We calculated the bulk modulus, density and shear modulus of 9 crystals that contain platinum with SevenNet-0, using SevenNet 0.13.0, and collected the results in the table below.

| crystal | structure | bulk modulus (GPa) | density (g/cm³) | shear modulus (GPa) |
|---|---|---|---|---|
| PdPt3SiGe3 | Pm | 136 | 11.832 | 15.79 |
| TiAu4Pt4 | Cm | 184 | 18.044 | 26.10 |
| Au2PdPt | P2/m | 165 | 17.180 | 26.54 |
| AlCuPt | P3m1 | 153 | 11.037 | 30.02 |
| MgPtO2 | R-3m | 92 | 8.904 | 31.60 |
| NiPt3Si4 | Cmc2_1 | 166 | 10.711 | 33.44 |
| ThPt3 | Cu3Au type | 176 | 17.789 | 37.64 |
| CaPt3PbO8 | R3m | 117 | 8.634 | 37.89 |
| Cu2PtRh | C2/m | 200 | 12.925 | 56.01 |

TiAu4Pt4 has the highest density in the table, at 18.044 g/cm³. CaPt3PbO8 has the lowest density, at 8.634 g/cm³. Crystals with a higher density tend to have a higher bulk modulus as well. PdPt3SiGe3 and NiPt3Si4 go against this. PdPt3SiGe3 has the higher density (11.832 g/cm³ against 10.711 g/cm³), yet its bulk modulus is lower (136 GPa against 166 GPa).